We calculated formation energy, bulk modulus, shear modulus and mean nearest-neighbour distance for 10 crystals that contain tantalum. The method was PBEsol and the program was the unnamed code. The results are collected in the table below.

| crystal | formation energy (eV/atom) | bulk modulus (GPa) | shear modulus (GPa) | mean nearest-neighbour distance (Å) |
|---|---|---|---|---|
| SrCaTa2O6 (P4/mmm) | −2.8999 | 200 | 70.7 | 2.160 |
| Ta2NbAl12W (Pmmm) | −0.2989 | 141 | 105.0 | 2.695 |
| TiTa2Nb2N5 (C2/m) | −1.3133 | 331 | 152.4 | 2.126 |
| Ta3NbGa4O16 (I-42m) | −2.4133 | 183 | 52.9 | 1.965 |
| Ba2TaSnO6 (P4/mmm) | −2.6460 | 135 | 79.4 | 2.203 |
| TaNiSi4 (R-3m) | −0.2818 | 162 | 73.4 | 2.348 |
| Ta2VC3 (P-3m1) | −0.6046 | 331 | 218.8 | 2.157 |
| HfTaMo4 (Cmmm) | −0.1407 | 230 | 107.1 | 2.728 |
| ZrTaW2Si8 (C222) | −0.4480 | 183 | 112.8 | 2.529 |
| ScTaC2 (Imma) | −0.7455 | 254 | 189.9 | 2.222 |

The shear modulus is highest for Ta2VC3 (218.8 GPa) and lowest for Ta3NbGa4O16 (52.9 GPa). For most crystals here, the bulk modulus and the shear modulus change in the same direction. A higher bulk modulus usually comes with a higher shear modulus. The tendency does not hold everywhere. Take SrCaTa2O6 and Ta2NbAl12W. The bulk modulus of SrCaTa2O6 is 200 GPa and that of Ta2NbAl12W is 141 GPa, so SrCaTa2O6 has the higher bulk modulus. Even so, the shear modulus of SrCaTa2O6 is lower than that of Ta2NbAl12W, 70.7 GPa compared with 105.0 GPa.